The following table collects the calculated band gap, volume per atom and density of 8 crystals that contain chlorine. The calculations were carried out in the unnamed code at the PBE+D3(BJ) level. Mean atomic masses are included for reference. They are fixed by the formula and are not calculated quantities.

```
crystal,structure,band gap (eV),mean atomic mass (u),volume per atom (Å³),density (g/cm³)
Zn2PCl,P3m1,0.0,49,22.1,3.7
InCuCl4,P2/m,0.5,53,23.0,3.9
Ti3Br5ClF6,C2,0.6,46,24.4,3.1
NaNbCl6,P2_1/c,2.3,41,25.6,2.7
Nb2Br5Cl3,Cm,0.8,69,27.3,4.2
HfCl4,P2/c,4.0,64,27.7,3.8
SbI3Cl8,P-1,0.9,66,31.9,3.4
SnSeICl,Cm,0.0,90,32.3,4.6
```

Crystals with a higher mean atomic mass tend to have a larger volume per atom as well. A counterexample is provided by Zn2PCl and NaNbCl6. The mean atomic mass is 49 u for Zn2PCl and 41 u for NaNbCl6, so that of Zn2PCl is higher. The volume per atom is 22.1 Å³ for Zn2PCl and 25.6 Å³ for NaNbCl6, so that of Zn2PCl is smaller. The largest volume per atom in the table belongs to SnSeICl, with 32.3 Å³, and the smallest to Zn2PCl, with 22.1 Å³.